Calculated density and volume per atom for crystals that contain oxygen

Below you find the density and volume per atom for 10 crystals that contain oxygen. The numbers are calculated values. We used PET-MAD-S 1.6 in UPET 0.3.1. The mean atomic mass is not a calculated result. It follows from the formula.

```
crystal,density (g/cm³),volume per atom (Å³),mean atomic mass (u)
HfO2 (Pbca),10.071,11.6,70.2
Ba2TaBiO6 (R-3),8.018,15.8,76.1
NaTaO3 (R-3),6.559,12.8,50.4
ZrHfTi2O8 (P-4m2),6.457,10.6,41.1
BaO (rock salt),5.987,21.3,76.7
SrCuO2 (Cmcm),5.335,14.3,45.8
BaCaTi2O6 (Fm-3m),5.058,12.1,36.9
V2AgHO6 (R3),4.750,10.7,30.7
VSbO5 (Amm2),4.749,12.6,36.1
Li2SiO3 (Cmc2_1),2.564,9.7,15.0
```

In most cases a higher mean atomic mass goes with a higher density. Compare BaO with HfO2. The mean atomic mass is 76.7 u for BaO and 70.2 u for HfO2. By the tendency, you would expect the opposite of what we find: the density of BaO is lower, 5.987 g/cm³ against 10.071 g/cm³. The less dense crystal here is BaO, even though its atoms weigh more. They simply take up more room, with 21.3 Å³ per atom instead of the 11.6 Å³ found in HfO2. Density is mass over volume, and the volume wins in this case. The density spans a range from 2.564 g/cm³ for Li2SiO3 to 10.071 g/cm³ for HfO2.

One caution: whether all of these crystals can actually be made is not something these calculations show. Some exist only on paper.